Density, mean nearest-neighbour distance and formation energy calculated for crystals of space group Cm that contain nitrogen

Using SevenNet, the density, mean nearest-neighbour distance and formation energy were calculated at the SevenNet-0 level for 6 crystals of space group Cm that contain nitrogen, and the values are summarised in the following table. The mean atomic mass given in the table is derived from the composition alone and is not a result of the calculations.

```
crystal       density (g/cm³)  mean nearest-neighbour distance (Å)  mean atomic mass (u)  formation energy (eV/atom)
CuAg2Se3C3N3              3.4                                1.576                  49.5                        0.24
YSc3AlN5                  4.6                                2.152                  32.1                       −1.68
Ga4N3F3                   5.4                                1.931                  37.8                       −1.07
YScAl3N5                  4.4                                2.010                  28.5                       −1.31
CuAg2C3S3N3               2.9                                1.533                  37.8                        0.15
GaIn3N4                   6.5                                2.077                  58.8                       −0.06
```

Crystals with a higher formation energy generally have a smaller mean nearest-neighbour distance. The comparison of CuAg2Se3C3N3 with CuAg2C3S3N3 runs counter to this trend. Although CuAg2Se3C3N3 has the higher formation energy of the two (0.24 eV/atom against 0.15 eV/atom), its mean nearest-neighbour distance is larger (1.576 Å against 1.533 Å). The highest formation energy in the table is that of CuAg2Se3C3N3 (0.24 eV/atom), and the lowest is that of YSc3AlN5 (−1.68 eV/atom).